**Effective hole mass, band gap and volume per atom of crystals of four elements**

Listed: 9 crystals of four elements, with their effective hole mass, band gap and volume per atom from r2SCAN calculations in the unnamed code.

```
crystal,structure,hole mass (mₑ),band gap (eV),volume per atom (Å³)
La4TeSO4,Cmmm,0.71,2.791,21.2
MgZn2Sn3O6,P3m1,1.10,0.959,16.4
Hf2InPt2Sb,I-42d,0.39,1.014,21.3
Li2TaNbSe6,R3,2.53,0.902,22.3
ZrPbSeO2,P4/mmm,0.18,1.337,19.0
Ta2ZnCdO7,Imma,1.55,2.392,12.4
LaScTa2S8,Cm,3.54,0.968,24.2
Zr2PtSnS8,C2/m,0.75,0.797,22.8
NaLaZr2O6,Amm2,1.48,3.945,14.1
```

- In most cases, the crystal with the larger volume per atom has the smaller band gap.
- Counterexample: La4TeSO4 and MgZn2Sn3O6. Volume per atom: 21.2 Å³ and 16.4 Å³. Band gap: 2.791 eV and 0.959 eV. So La4TeSO4 has the larger volume per atom and yet the larger band gap.
- The tendency fails for LaScTa2S8 and Li2TaNbSe6 too: with 24.2 Å³ against 22.3 Å³, LaScTa2S8 has the larger volume per atom, but with 0.968 eV against 0.902 eV, its band gap is larger than that of Li2TaNbSe6.

Some of these crystals exist only on paper, and calculations of this kind do not show which of them can be made.